The table gives calculated volume per atom, density, maximum atomic spin moment and formation energy for 10 crystals of four elements. The calculations were done in GPAW at the PBE level. Whether all of these crystals can be made is not something these calculations answer, and a few exist only on paper.

| crystal | volume per atom (Å³) | density (g/cm³) | max. spin moment of an atom (μB) | formation energy (eV/atom) |
|---|---|---|---|---|
| TiMn2SnO6 (R3) | 11.70 | 5.285 | 4.288 | -1.90 |
| HfMnFe4O8 (F-43m) | 11.68 | 5.939 | 4.068 | -1.52 |
| AlFe2BiO6 (R3) | 11.32 | 6.508 | 3.710 | -1.55 |
| ScFe2RuO6 (R3) | 10.82 | 5.430 | 3.596 | -1.66 |
| MnFe2Ni8Pd (P4mm) | 11.65 | 8.823 | 3.247 | -0.09 |
| InFe2Co4Si (R-3m) | 12.31 | 8.265 | 2.835 | -0.15 |
| ZnCrGaFe (P4mm) | 13.51 | 7.468 | 2.645 | 0.09 |
| NbVMo2O10 (P4mm) | 14.69 | 4.002 | 0.545 | -2.20 |
| Ta3Ir4MoSi4 (Pm) | 14.82 | 14.194 | 0.444 | -0.72 |
| CuAgPtIr (P3m1) | 15.02 | 15.447 | 0.336 | 0.15 |

When we compare the formation energy with the density, we see that a higher formation energy usually comes with a higher density. ZnCrGaFe and Ta3Ir4MoSi4 depart from this pattern. The formation energy is higher for ZnCrGaFe (0.09 eV/atom) than for Ta3Ir4MoSi4 (-0.72 eV/atom), yet the density of ZnCrGaFe, at 7.468 g/cm³, is lower than the 14.194 g/cm³ found for Ta3Ir4MoSi4. The 5 crystals that contain oxygen have a mean formation energy of -1.77 eV/atom, compared with -0.14 eV/atom for the others.